## Crystals that contain oxygen: band gap, density and volume per atom

Using VASP with rVV10, band gap, density and volume per atom were computed for 13 crystals that contain oxygen, and these values make up the table below. Keep in mind that the mean atomic mass follows from the formula alone.

```
crystal,band gap (eV),density (g/cm³),volume per atom (Å³),mean atomic mass (u)
HfO2 (P4_2/nmc),4.54,10.24,11.37,70.2
MgH2O2 (P-3m1),4.20,2.39,8.11,11.7
ScAlGaInO6 (R3),2.71,5.31,11.03,35.2
PbTiO3 (P4mm),1.83,7.44,13.52,60.6
Ga2O3 (C2/m),1.71,5.60,11.11,37.5
SnO (Pmn2_1),1.42,5.71,19.60,67.4
AlGaIn2O6 (P-6m2),1.39,5.96,11.77,42.2
LuGaIn2O6 (P-6m2),1.19,7.08,13.37,57.0
Pt2SeSO2 (Pm),0.30,9.60,15.38,88.9
MnFeH4O4 (P2/m),0.21,3.41,8.72,17.9
H2C6S2I2O (P-1),0.00,3.13,16.66,31.4
NbSO (Pm),0.00,4.57,17.09,47.0
PtSeO (P3m1),0.00,10.14,15.84,96.7
```

If the rows are compared pairwise, the one with the higher mean atomic mass usually also has the higher density. Against the tendency, SnO combines a higher mean atomic mass than LuGaIn2O6 (67.4 u against 57.0 u) with a density that is lower (5.71 g/cm³ against 7.08 g/cm³). Density is the mean atomic mass divided by the volume per atom. For SnO the volume per atom is 19.60 Å³, against 13.37 Å³ for LuGaIn2O6, which is enough to make SnO the less dense crystal even though its atoms are heavier. Among the crystals, 3 contain hydrogen. Their mean density is 2.98 g/cm³, while that of the others is 7.17 g/cm³.